Listed below are the maximum shift of a host atom, outward shift of the neighbours and defect formation energy of 8 silicon vacancies, as calculated with PBEsol using VASP 6.6.1.

| crystal | crystal structure | defect | max. shift of a host atom (Å) | mean outward shift of neighbours (Å) | defect formation energy (eV) |
|---|---|---|---|---|---|
| Si2GeSnO8 | Cmm2 | Si vacancy (site 2 of 2), cell of 23 atoms | 0.216 | 0.134 | 13.9 |
| Si3Sn | R3m | Si vacancy (next to 3 Si and 1 Sn), cell of 27 atoms | 2.056 | −0.456 | 1.7 |
| Ba3Si4 | P4_2/mnm | Si vacancy (8-fold site), cell of 27 atoms | 0.200 | −0.159 | 0.2 |
| Mg2Si | antifluorite | Si vacancy, cell of 47 atoms | 0.015 | −0.009 | 2.5 |
| SiGeO4 | Cmmm | Si vacancy, cell of 47 atoms | 0.206 | 0.133 | 14.5 |
| Zr3Si3N8 | R3 | Si vacancy, cell of 27 atoms | 0.967 | 0.435 | 6.7 |
| FeSiAs | half-Heusler | Si vacancy, cell of 23 atoms | 0.050 | 0.050 | 1.3 |
| SiO2 | rutile | Si vacancy, cell of 23 atoms | 0.136 | 0.107 | 14.2 |

The defect formation energy is highest for the Si vacancy in SiGeO4 (14.5 eV) and lowest for the Si vacancy in Ba3Si4 (0.2 eV). In general, a larger outward shift of the neighbours is accompanied by a higher defect formation energy. An exception to this trend is the Si vacancy in Zr3Si3N8: its outward shift of the neighbours is larger than that of the Si vacancy in SiGeO4 (0.435 Å vs 0.133 Å), yet its defect formation energy is lower (6.7 eV vs 14.5 eV). Averaged over the 3 crystals that contain oxygen, the defect formation energy is 14.2 eV. For the other crystals, the average is 2.5 eV.